Summary of band gap and effective hole mass for crystals that contain iodine

For 6 crystals that contain iodine, the band gap and effective hole mass were calculated with LDA, using FLEUR. The results are given in the table below. The structures used here come from an earlier relaxation with rev-vdW-DF2. Unlike the other columns, the mean atomic mass comes from the formula alone, not from the calculations.

| crystal | structure | band gap (eV) | mean atomic mass (u) | hole mass (mₑ) |
|---|---|---|---|---|
| PbI2 | R-3m | 2.047 | 153.7 | 0.8 |
| GeBi2Sb2I2 | R-3m | 0.337 | 141.1 | 0.1 |
| MgPbI4 | R-3m | 1.375 | 123.2 | 0.9 |
| CdPb2I6 | P3m1 | 1.796 | 143.1 | 0.8 |
| SnPbI4 | P2/m | 1.775 | 138.9 | 0.8 |
| SnI2 | Pnma | 1.736 | 124.2 | 1.0 |

The band gap and the mean atomic mass mostly move in the same direction. A crystal with a larger band gap usually also has a higher mean atomic mass. One exception: SnI2 has a larger band gap than GeBi2Sb2I2 (1.736 eV against 0.337 eV), while the mean atomic mass of SnI2 is lower (124.2 u against 141.1 u). The largest band gap in the table belongs to PbI2 (2.047 eV), and the smallest belongs to GeBi2Sb2I2 (0.337 eV).